Crystals of three elements: effective hole mass and minimum direct gap

The effective hole mass and minimum direct gap listed here for 9 crystals of three elements are calculated values. We obtained them with PBE in GPAW. The crystal structures were relaxed beforehand with a different method, rVV10. No calculation went into the mean atomic mass. It is derived from the formula of each crystal.

```
crystal  structure  mean atomic mass (u)  hole mass (mₑ)  minimum direct gap (eV)
ZnPbTe2     P6_3mc                 131.9           0.863                      1.1
ZnPbSe2     P6_3mc                 107.6           0.759                      1.0
W2SeS3        P3m1                  90.5           0.747                      1.3
ZnPbS2      P6_3mc                  84.2           0.672                      1.6
Mo2SeS3       P3m1                  61.2           0.849                      1.1
GaSBr         Pmmn                  60.6           0.709                      1.5
BeSnS2       P-6m2                  48.0           1.750                      1.2
WMoO6       Pmc2_1                  47.0           1.820                      2.1
WMoO6       Pmn2_1                  47.0           1.824                      2.0
```

- The mean atomic mass and the minimum direct gap mostly move in opposite directions: a higher mean atomic mass usually comes with a smaller minimum direct gap.
- Compare ZnPbS2 with BeSnS2. Although ZnPbS2 has the higher mean atomic mass (84.2 u, against 48.0 u), its minimum direct gap of 1.6 eV is larger than the 1.2 eV of BeSnS2.
- Down one group of the periodic table, with everything else unchanged, the minimum direct gap does not follow a single direction: ZnPbS2 1.6 eV, ZnPbSe2 1.0 eV, ZnPbTe2 1.1 eV.
- The largest minimum direct gap here is that of WMoO6 (Pmc2_1), 2.1 eV, and the smallest is that of ZnPbSe2, 1.0 eV.
- Of the crystals in the table, 3 contain tungsten. Their minimum direct gap averages 1.8 eV, while the other crystals average 1.2 eV.